In CP2K, with PBEsol, the volume per atom, density and formation energy were calculated for 15 crystals that contain arsenic, and the table reports the results.

| crystal | volume per atom (Å³) | density (g/cm³) | formation energy (eV/atom) |
|---|---|---|---|
| SrCa2AsBr3 (P4/mmm) | 30.858 | 3.708 | -1.85 |
| Li6SbAs (P4/mmm) | 15.840 | 3.123 | -0.66 |
| AlAs (wurtzite) | 23.446 | 3.608 | -0.42 |
| Al3GaAs3P (Pm) | 22.651 | 3.724 | -0.41 |
| Al2In2SbAsP2 (Pm) | 26.063 | 4.318 | -0.25 |
| Al2InSbAs2 (Cm) | 27.157 | 4.488 | -0.23 |
| Ga7Sb3AsP3 (R3) | 24.201 | 5.005 | -0.23 |
| AlAs (rock salt) | 18.562 | 4.558 | -0.23 |
| AlIn3SbAsP2 (Pmm2) | 27.413 | 4.771 | -0.21 |
| HfAlTlAs2 (P-4m2) | 26.503 | 7.014 | -0.18 |
| In2AsP (Pmn2_1) | 27.170 | 5.127 | -0.16 |
| Ta3As5 (Pmmm) | 16.874 | 11.286 | -0.12 |
| InBAsN (R3m) | 15.099 | 5.899 | -0.12 |
| In2AsN (Cm) | 21.528 | 6.143 | 0.07 |
| Al2In4B2Sb3As5 (P1) | 25.454 | 5.197 | 0.07 |

Of all entries, Ta3As5 shows the highest density and Li6SbAs the lowest, with 11.286 g/cm³ and 3.123 g/cm³ respectively. In general, a higher density goes with a higher formation energy in this table. An exception is HfAlTlAs2 against Al2In4B2Sb3As5: HfAlTlAs2 has the higher density of the two (7.014 g/cm³ against 5.197 g/cm³), yet its formation energy of -0.18 eV/atom is lower than that of Al2In4B2Sb3As5 (0.07 eV/atom). SrCa2AsBr3 and Al3GaAs3P have nearly the same density (3.708 g/cm³ and 3.724 g/cm³) but clearly different formation energies: -1.85 eV/atom and -0.41 eV/atom.

These results do not show whether each crystal can be made. Some are known only on paper.